**Mean nearest-neighbour distance, density and formation energy of crystals that contain palladium**

The following values of the mean nearest-neighbour distance, density and formation energy refer to 8 crystals that contain palladium and were obtained from PBE calculations performed with SIESTA. The mean atomic mass is included for reference. It is derived from the composition, not calculated.

```
crystal      structure  mean nearest-neighbour distance (Å)  mean atomic mass (u)  density (g/cm³)  formation energy (eV/atom)
NiPdGe          P4/nmm                                 2.43                 79.25             9.37                      -0.421
Ni3PdSi2Ge2         Pm                                 2.36                 60.49             7.28                      -0.363
PdPt2Se3        Cmc2_1                                 2.62                122.25            10.32                      -0.069
NiPdSi2             Pm                                 2.36                 55.32             6.68                      -0.473
Co2PdPtGe4          Pm                                 2.43                 88.74             9.69                      -0.239
PdPt3BiSb7          R3                                 2.73                146.08            10.01                      -0.337
FePd              R-3m                                 2.68                 81.13             9.68                      -0.006
PdSi              Pnma                                 2.47                 67.25             7.37                      -0.502
```

The mean nearest-neighbour distance and the mean atomic mass tend to increase together: where the mean nearest-neighbour distance is larger, the mean atomic mass is mostly higher too. PdSi and Co2PdPtGe4 illustrate that the relation is not strict: PdSi has the larger mean nearest-neighbour distance of the two (2.47 Å against 2.43 Å), yet the lower mean atomic mass (67.25 u against 88.74 u).